This data set contains 12 crystals of space group I4/mmm that contain magnesium. For each, UPET 0.3.1 with PET-OMat-S provides the calculated elastic constant C11, volume per atom, elastic constant C13 and elastic constant C12.

| crystal | C11 (GPa) | volume per atom (Å³) | C13 (GPa) | C12 (GPa) |
|---|---|---|---|---|
| MgFe2B2 | 257.0 | 10.0 | 97 | 192.11 |
| Mg2FeNi4RhC2 | 259.0 | 11.4 | 97 | 157.03 |
| Mg2Ni4RhRuC2 | 264.1 | 11.8 | 101 | 150.17 |
| Mg2MnNi4RhC2 | 255.5 | 11.5 | 87 | 141.03 |
| LaMg2Zn2 | 48.7 | 23.2 | 33 | 57.18 |
| Mg2CdSn2S5 | 102.6 | 21.7 | 26 | 48.90 |
| Mg2ZnAs2 | 75.8 | 23.6 | 13 | 38.40 |
| Mg | 29.2 | 22.7 | 34 | 36.25 |
| MgPb2Te2Se | 58.5 | 31.8 | 8 | 33.68 |
| BaMg4 | 21.4 | 31.9 | 17 | 26.57 |
| Mg8SiGe2Sn | 94.4 | 22.9 | 21 | 21.39 |
| Mg3H2Cl4 | 49.8 | 22.4 | 6 | 19.17 |

A higher elastic constant C13 generally goes with a higher elastic constant C12 in this table. Compare Mg with Mg2CdSn2S5: Mg has a higher elastic constant C13 (34 GPa against 26 GPa), and still its elastic constant C12 is lower (36.25 GPa against 48.90 GPa). For the 3 crystals that contain rhodium, the elastic constant C13 averages 95 GPa, compared with 28 GPa for the rest.